# Calculated values of formation energy, density, band gap and volume per atom for crystals of four elements

For 8 crystals of four elements, the table gives the formation energy, density, band gap and volume per atom as we calculate them with r2SCAN+D3(BJ)-ATM, using the unnamed code.

```
crystal             formation energy (eV/atom)  density (g/cm³)  band gap (eV)  volume per atom (Å³)
Ca2H3NO6 (P-62m)                        −1.724              2.8            3.4                   9.5
KNaNb2O6 (R3m)                          −2.770              4.5            2.7                  12.6
MgAg2GeSe4 (I-4)                        −0.535              5.1            1.0                  25.5
In2Ag2SeS3 (C2)                         −0.594              5.1            0.7                  25.1
YV2InO8 (I-4)                           −2.769              5.3            2.5                  11.3
MgZn3Cd2O6 (Cm)                         −1.655              5.7            1.0                  13.1
Sr2HfNbO6 (P4/mmm)                      −3.367              6.7            0.0                  13.5
Hf2NbWO8 (Cm)                           −2.974              8.2            0.0                  12.9
```

In most cases, a higher density goes with a smaller band gap. YV2InO8 and MgAg2GeSe4 go against this tendency. The density of YV2InO8 is higher (5.3 g/cm³ against 5.1 g/cm³), yet its band gap is larger (2.5 eV against 1.0 eV). The results say nothing about whether all of these crystals can be made. Some of them exist only on paper.